The table holds 10 crystals of space group R-3m that contain ruthenium with their density of states near the Fermi level and density, all calculated with PBE using VASP.

```
crystal     DOS within 0.2 eV of the Fermi level (states/eV per atom)  density (g/cm³)
PdRu                                                              1.4           11.925
CoRu                                                              1.4           10.719
Nb2Ru3                                                            1.1           10.478
IrRu3                                                             1.0           14.701
Ta3Nb2Ru3                                                         1.0           12.714
Cu5Ru2                                                            0.9            9.705
Nb2Ru3N5                                                          0.7            9.095
FeRuSi4                                                           0.6            5.312
TiCo2RuSi4                                                        0.5            6.197
Al4CoAgRu2                                                        0.4            7.269
```

Of all rows, IrRu3 shows the highest density, at 14.701 g/cm³. The lowest density belongs to FeRuSi4, at 5.312 g/cm³. Where the density is higher, the density of states near the Fermi level is usually higher too. The rule is not strict. I note IrRu3 as an exception. Against CoRu, it has the higher density (14.701 g/cm³ against 10.719 g/cm³), while its density of states near the Fermi level is lower (1.0 states/eV per atom against 1.4 states/eV per atom).